Table of band gaps for crystals of four elements

Calculated with PBE in SIESTA, the band gaps of 10 crystals of four elements are set out below. Each structure had first been relaxed with PBEsol. Mean atomic masses are taken from the formulae and do not come from the calculations.

| crystal | mean atomic mass (u) | band gap (eV) |
|---|---|---|
| Sr2ZrTiO6 (Amm2) | 41 | 2.8 |
| HfSi4GeN8 (P1) | 34 | 2.5 |
| SiGeSn2O8 (Cmmm) | 39 | 1.2 |
| AlCuW2O8 (C2/c) | 49 | 0.9 |
| YSc3InN5 (Cm) | 41 | 0.7 |
| TiNi2PdSi8 (Cmmm) | 41 | 0.0 |
| CdFeTeS (Pmmm) | 82 | 0.0 |
| HfCoNiSi2 (I-4m2) | 70 | 0.0 |
| Na4Au3PdPb4 (C222) | 135 | 0.0 |
| Ti4Ga2CN (P-3m1) | 45 | 0.0 |

Taking the 3 crystals that contain oxygen separately gives a mean band gap of 1.6 eV, while the remaining crystals average 0.5 eV. On the whole, a larger band gap goes with a lower mean atomic mass. AlCuW2O8 is an exception: its band gap is larger than that of TiNi2PdSi8 (0.9 eV against 0.0 eV), yet its mean atomic mass is higher (49 u against 41 u).